The table lists the density of states near the Fermi level and distance to the site's neighbours of 11 point defects in crystals that contain aluminium, calculated with PBEsol in VASP.

| crystal | crystal structure | defect | DOS within 0.4 eV of the Fermi level (states/eV per atom) | mean distance to neighbours (Å) |
|---|---|---|---|---|
| Nb3Al | Pm-3n | 25% Mg | 1.27 | 2.945 |
| MgAl3 | Cmmm | Zn-doped, cell of 32 atoms | 0.36 | 2.899 |
| Ti8Al4CN3 | P-3m1 | 25% Ga | 0.43 | 2.884 |
| MgAl4 | P-1 | Zn-doped, cell of 35 atoms | 0.39 | 2.868 |
| Al | I4/mmm | 1.56% Ir | 0.38 | 2.763 |
| Al3NiPtRh | P4mm | 8.33% Fe | 0.48 | 2.701 |
| SrAl4 | I4/mmm | 2.78% Ge | 0.31 | 2.629 |
| ZrHfAl4C5 | R3m | Sn-doped, cell of 33 atoms | 0.10 | 2.133 |
| Al2PN | R-3m | C-doped, cell of 28 atoms | 0.18 | 2.111 |
| AlIn3PN3 | P3m1 | Ga-doped, cell of 32 atoms | 0.10 | 1.998 |
| AlGa3AsN3 | P3m1 | 16.7% C | 0.13 | 1.993 |

No crystal in the table exceeds the distance to the site's neighbours of Nb3Al with 25% Mg, which is 2.945 Å, and none falls below that of AlGa3AsN3 with 16.7% C, which is 1.993 Å. Sorted by distance to the site's neighbours, the crystals fall roughly into the same order by density of states near the Fermi level. A larger distance to the site's neighbours usually comes with a higher density of states near the Fermi level. The tendency does not hold for Zn-doped MgAl3 and Al3NiPtRh with 8.33% Fe. The distance to the site's neighbours of Zn-doped MgAl3, 2.899 Å, is larger than that of Al3NiPtRh with 8.33% Fe, 2.701 Å, but its density of states near the Fermi level, 0.36 states/eV per atom, is lower than the 0.48 states/eV per atom of Al3NiPtRh with 8.33% Fe. Among the 4 crystals that contain nitrogen, the distance to the site's neighbours averages 2.247 Å, and among the others it averages 2.705 Å.